**Table of density and lattice parameter a for crystals with the cubic perovskite structure**

The table lists the density and lattice parameter a of 11 crystals with the cubic perovskite structure, calculated with CHGNet 0.3.0 in the chgnet package. The values of mean atomic mass were taken from the formulas and were not part of the computed results.

```
crystal  mean atomic mass (u)  density (g/cm³)  a (Å)
CsCaBr3                  82.5            3.554   5.78
RuPbO3                   71.3            9.242   4.00
RbHgF3                   68.6            5.779   4.62
TaAgO3                   67.4            8.736   4.00
BaRuO3                   57.3            7.106   4.06
CsMnF3                   49.0            4.849   4.38
SrVO3                    37.3            5.199   3.91
SrTiO3                   36.7            4.967   3.94
MgNbO3                   33.0            4.188   4.03
YAlO3                    32.8            5.311   3.71
CaVO3                    27.8            4.051   3.85
```

- The lattice parameter a ranged from 3.71 Å for YAlO3 to 5.78 Å for CsCaBr3.
- In most cases, a higher mean atomic mass was accompanied by a larger lattice parameter a.
- For RuPbO3 and CsMnF3, the relation was reversed: RuPbO3 had the higher mean atomic mass (71.3 u, compared with 49.0 u), yet its lattice parameter a (4.00 Å) was smaller than that of CsMnF3 (4.38 Å).
- An additional deviation was observed between SrVO3 and MgNbO3. Compared with MgNbO3, SrVO3 showed a higher mean atomic mass (37.3 u against 33.0 u), while its lattice parameter a was smaller (3.91 Å against 4.03 Å).
- Grouping the crystals showed that the 8 that contain oxygen had an average lattice parameter a of 3.94 Å, while the remaining ones had an average of 4.93 Å.